Crystals of two elements: density of states near the Fermi level and Fermi velocity

For 13 crystals of two elements, the density of states near the Fermi level and Fermi velocity were calculated with PW91 using FLEUR MaX-R8.1. The results are collected in the following table. The crystal structures had been relaxed with PBEsol beforehand. The column for mean atomic mass requires no calculation, since it is determined by the chemical formula.

```
crystal    structure  DOS within 0.2 eV of the Fermi level (states/eV per atom)  mean atomic mass (u)  mean Fermi velocity (×10⁵ m/s)
Fe3Co         P4/mmm                                                       0.65                 56.62                            3.12
TiPt            Pmma                                                       0.98                121.47                            3.44
BeCo       CsCl type                                                       0.93                 33.97                            3.58
NiRu          P4/mmm                                                       1.34                 79.88                            3.76
NbRu          P4/mmm                                                       1.18                 96.99                            4.64
NbH2        fluorite                                                       0.33                 31.64                            5.51
YIn3      Cu3Au type                                                       0.44                108.34                            7.26
WMo             Cmmm                                                       0.54                139.90                            7.77
NaSn2         I4/mmm                                                       0.48                 86.80                            8.26
NiSi     zinc blende                                                       0.47                 43.39                            8.52
NaPb          P4/mmm                                                       0.46                115.09                           10.43
Cu3Sn          Fm-3m                                                       0.21                 77.34                           12.44
InSn            C2/m                                                       0.47                116.76                           13.09
```

- In general, the density of states near the Fermi level is lower where the Fermi velocity is higher.
- The trend does not hold for all pairs. The Fermi velocity of NiSi is higher than that of NbH2 (8.52 ×10⁵ m/s against 5.51 ×10⁵ m/s), but its density of states near the Fermi level is higher (0.47 states/eV per atom against 0.33 states/eV per atom).
- The comparison between NiRu and Fe3Co yields an additional exception, since NiRu combines the higher Fermi velocity (3.76 ×10⁵ m/s versus 3.12 ×10⁵ m/s) with a density of states near the Fermi level that is higher than that of Fe3Co (1.34 states/eV per atom versus 0.65 states/eV per atom).
- The 3 crystals that contain tin have a mean density of states near the Fermi level of 0.39 states/eV per atom, compared with 0.73 states/eV per atom for the remaining ones.
- The crystals NiRu and Cu3Sn mark the two ends of the range in density of states near the Fermi level, with 1.34 states/eV per atom and 0.21 states/eV per atom, respectively.